## Computed density of states near the Fermi level and maximum shift of a host atom for a set of point defects in crystals that contain gallium

Below we give the density of states near the Fermi level and maximum shift of a host atom for 9 point defects in crystals that contain gallium, as calculated with PBE in GPAW.

```
crystal   crystal structure                                                       defect  DOS within 0.4 eV of the Fermi level (states/eV per atom)  max. shift of a host atom (Å)
Ga3Sb2As               P3m1  As-on-Ga antisite (next to 3 As and 1 Sb), cell of 24 atoms                                                      0.101                            0.1
Sc2GaBi3              P-6m2                   Bi vacancy (7-fold site), cell of 23 atoms                                                      0.598                            0.4
CaGa2              P6_3/mmc                             C interstitial, cell of 25 atoms                                                      0.314                            0.8
YGa5Co               P4/mmm                            Co interstitial, cell of 29 atoms                                                      0.399                            0.3
TiZnGa2              P4/mmm                                 Ti vacancy, cell of 31 atoms                                                      0.372                            0.1
Ga4C                   R-3m                            Li interstitial, cell of 31 atoms                                                      0.241                            0.2
Ga2FeSe4              P-42m                                 Se vacancy, cell of 27 atoms                                                      0.359                            0.6
SrGa2H2               P-3m1                             H interstitial, cell of 31 atoms                                                      0.106                            0.4
GaAs              NiAs type                          As-on-Ga antisite, cell of 36 atoms                                                      0.465                            0.0
```

In this set, the maximum shift of a host atom does not follow the density of states near the Fermi level in any evident way. The maximum shift of a host atom ranges from 0.0 Å for the As-on-Ga antisite in GaAs to 0.8 Å for the C interstitial in CaGa2.